**Properties of crystals of space group C2/m: band gaps**

In the following table, 10 crystals of space group C2/m are compared by their band gaps, as calculated with HSEsol in VASP. The crystal structures were relaxed beforehand with PBE+D3(BJ). Unlike the other columns, the mean atomic mass is derived from the formula rather than from the calculations.

<table>
<tr><th>crystal</th><th>band gap (eV)</th><th>mean atomic mass (u)</th></tr>
<tr><td>BiSbTeSe2</td><td>0.528</td><td>123.26</td></tr>
<tr><td>CaCdI4</td><td>3.229</td><td>110.01</td></tr>
<tr><td>Se</td><td>0.000</td><td>78.97</td></tr>
<tr><td>CaCdBr4</td><td>4.145</td><td>78.68</td></tr>
<tr><td>CdHgCl4</td><td>3.500</td><td>75.80</td></tr>
<tr><td>GaAuCl4</td><td>2.295</td><td>68.08</td></tr>
<tr><td>ZrSeS</td><td>0.991</td><td>67.42</td></tr>
<tr><td>NaBiCl4</td><td>3.530</td><td>62.29</td></tr>
<tr><td>CaCdCl4</td><td>5.078</td><td>49.05</td></tr>
<tr><td>S</td><td>0.000</td><td>32.06</td></tr>
</table>

Knowing the mean atomic mass of a crystal in this table gives little indication of its band gap. A mean band gap of 3.988 eV is found for the 4 crystals that contain cadmium, against 1.224 eV for all others in the table.